**Calculated values of minimum direct gap and static permittivity for crystals with the rock-salt structure**

Calculations with r2SCAN in the unnamed plane-wave code were carried out for 9 crystals with the rock-salt structure. The resulting minimum direct gap and static permittivity are summarized in the table.

```
crystal,minimum direct gap (eV),static relative permittivity
SrSe,3.25,10.4
SrS,3.40,10.5
MgSe,3.44,17.1
AgCl,3.57,10.9
LiH,3.63,13.6
KH,3.88,7.1
SrO,3.88,17.0
RbBr,4.89,4.8
LiBr,5.88,14.5
```

For the crystals considered here, static permittivity and minimum direct gap vary largely independently of each other. In the sequence SrO 17.0, SrS 10.5, SrSe 10.4, only one element changes, moving down its group, and the static permittivity decreases throughout. Values of the static permittivity range from 4.8 for RbBr to 17.1 for MgSe.